Consider the 6 crystals that contain lead in the table below, whose volume per atom, maximum zone-centre phonon frequency without LO shift and formation energy have been obtained from PW91 calculations run in VASP.

| crystal | structure | volume per atom (Å³) | max. phonon at Γ, no LO shift (cm⁻¹) | formation energy (eV/atom) |
|---|---|---|---|---|
| GePb7 | P-43m | 41.06 | 154.18 | 0.2561 |
| SiSn2Pb | P-4m2 | 33.81 | 289.47 | 0.2188 |
| Li3GaPbTe4 | P-43m | 31.96 | 309.60 | −0.5313 |
| Si6SnPb | R3m | 24.46 | 428.82 | 0.2404 |
| SrSn2PbO6 | Fm-3m | 13.92 | 786.52 | −1.8706 |
| SnPbB2O6 | R-3 | 12.44 | 1186.81 | −2.0784 |

If we sort the crystals by maximum zone-centre phonon frequency without LO shift, they stand in exactly the reverse of the order obtained by volume per atom, without a single exception. The maximum zone-centre phonon frequency without LO shift ranges from 154.18 cm⁻¹ for GePb7 up to 1186.81 cm⁻¹ for SnPbB2O6. We should expect the volumes from PW91 to be slightly too large and the densities correspondingly slightly too low.